The following table reports calculated mean nearest-neighbour distance and formation energy for 15 crystals that contain arsenic, obtained with PBEsol in Quantum ESPRESSO.

```
crystal              mean nearest-neighbour distance (Å)  formation energy (eV/atom)
AlTlAsP (R3m)                                      2.441                      -0.121
Ga4Sb2AsP (P-42m)                                  2.469                      -0.191
AlGaIn2SbAs3 (Pm)                                  2.535                      -0.193
In4As3P (P-43m)                                    2.591                      -0.195
Ga2InAs2P (P3m1)                                   2.438                      -0.258
Ga2InAsP2 (Imm2)                                   2.415                      -0.293
Al4GaAs3N2 (I-4m2)                                 2.215                      -0.414
Al2Ga2AsP3 (Amm2)                                  2.371                      -0.453
CaFe2As2 (I4/mmm)                                  2.450                      -0.569
SrNiCuAs2 (I-4m2)                                  2.566                      -0.595
V4AsC2Cl (P-6m2)                                   2.162                      -0.609
Y2GaInAs4 (P4/mmm)                                 2.819                      -0.680
Na3AsS3 (R3c)                                      2.510                      -0.850
Sr2CaAsBr3 (P4/mmm)                                3.015                      -1.915
Al3As2PO12 (C2)                                    1.666                      -2.205
```

Across the crystals listed, the formation energy gives no reliable indication of the mean nearest-neighbour distance. Of all entries, the formation energy is highest for AlTlAsP, at -0.121 eV/atom, and lowest for Al3As2PO12, at -2.205 eV/atom.